Calculated ionisation energy and band gap for films with (100) faces

Here are calculated values for 13 films with (100) faces, covering ionisation energy and band gap, obtained with HSEsol using VASP 6.6.1. The geometries used here come from an earlier relaxation with PBEsol.

```
crystal       crystal structure                     film  ionisation energy (eV)  band gap (eV)
SiGe(100)                  Pmma          7.9 Å, H-capped                   5.011          1.847
Pb2SeS(100)              Pmn2_1                    8.6 Å                   4.944          1.543
Li3ICl2(100)             I4/mmm                   11.6 Å                   5.822          4.156
NaZnP(100)               P4/nmm                    8.0 Å                   4.055          1.380
Al2O3(100)                 C2/m                   11.5 Å                   8.275          6.144
SnPb2S3(100)               Immm                    8.3 Å                   4.876          1.498
GaInAs2(100)             Pmn2_1                    8.3 Å                   5.421          1.677
TiO2(100)              I4_1/amd                    5.7 Å                   7.977          3.633
SiO2(100)                rutile                    4.2 Å                  10.257          6.531
ZrTiO4(100)               I-4m2                    3.9 Å                   8.322          5.277
Ti4SeO7(100)                  –  12 Å, Se at the surface                   7.175          2.214
TiSiO4(100)                Cmmm                   12.5 Å                   8.777          2.738
Si5Ge(100)                 Imm2          5.8 Å, H-capped                   5.276          2.143
```

Crystals with a larger band gap tend to have a higher ionisation energy as well, though the trend is not strict. One pair that goes against the trend is Li3ICl2(100) and TiSiO4(100). The band gap is 4.156 eV for Li3ICl2(100) and 2.738 eV for TiSiO4(100), while the ionisation energy is 5.822 eV and 8.777 eV, so the ionisation energy of Li3ICl2(100) is lower despite its larger band gap. The band gap is largest for SiO2(100), at 6.531 eV, and smallest for NaZnP(100), at 1.380 eV.